Computed mean nearest-neighbour distance, work function, surface energy and density of states near the Fermi level of selected films that contain magnesium

For each of 10 films that contain magnesium, the table lists the mean nearest-neighbour distance, work function, surface energy and density of states near the Fermi level. These are computed values, obtained with PBE as implemented in VASP 6.6.1.

| crystal | crystal structure | film | mean nearest-neighbour distance (Å) | work function (eV) | surface energy (J/m²) | DOS within 0.2 eV of the Fermi level (states/eV per atom) |
|---|---|---|---|---|---|---|
| Mg5In(10-10) | P-62m | 19.2 Å | 3.14 | 3.467 | 0.7 | 0.48 |
| Mg3Cd(0001) | P6_3/mmc | 12.7 Å | 3.13 | 3.843 | 0.6 | 0.42 |
| LiMg2(10-10) | R32 | 6.3 Å | 3.04 | 3.324 | 0.7 | 0.49 |
| MgHf(11-20) | WC type | 6.1 Å | 2.93 | 3.455 | 1.3 | 1.33 |
| Mg2Zn(001) | C2/c | 10.0 Å | 2.93 | 3.837 | 0.6 | 0.35 |
| Mg4CdAg5(110) | P4/mmm | 7.1 Å | 2.85 | 4.040 | 0.8 | 0.36 |
| Mg4ZnPd(100) | C2/m | 5.0 Å | 2.79 | 3.535 | 0.7 | 0.50 |
| Mg2ZnPd(110) | Heusler | 11.4 Å | 2.74 | 3.977 | 0.9 | 0.40 |
| MgNiBi(110) | half-Heusler | 4.4 Å | 2.54 | 4.002 | 0.8 | 0.80 |
| MgB2(11-20) | P6/mmm | 6.2 Å | 1.90 | 4.311 | 2.3 | 0.32 |

On the whole, a larger work function goes together with a smaller mean nearest-neighbour distance in this table. One exception is Mg3Cd(0001). Its work function is larger than that of MgHf(11-20) (3.843 eV against 3.455 eV), and still its mean nearest-neighbour distance, at 3.13 Å, is larger than that of MgHf(11-20), at 2.93 Å.

Likewise, Mg5In(10-10) does not follow the tendency when set beside LiMg2(10-10). Although Mg5In(10-10) has a larger work function than LiMg2(10-10) (3.467 eV and 3.324 eV), its mean nearest-neighbour distance is larger, at 3.14 Å against 3.04 Å for LiMg2(10-10). Of the crystals in the table, MgB2(11-20) has the largest work function (4.311 eV) and LiMg2(10-10) the smallest (3.324 eV).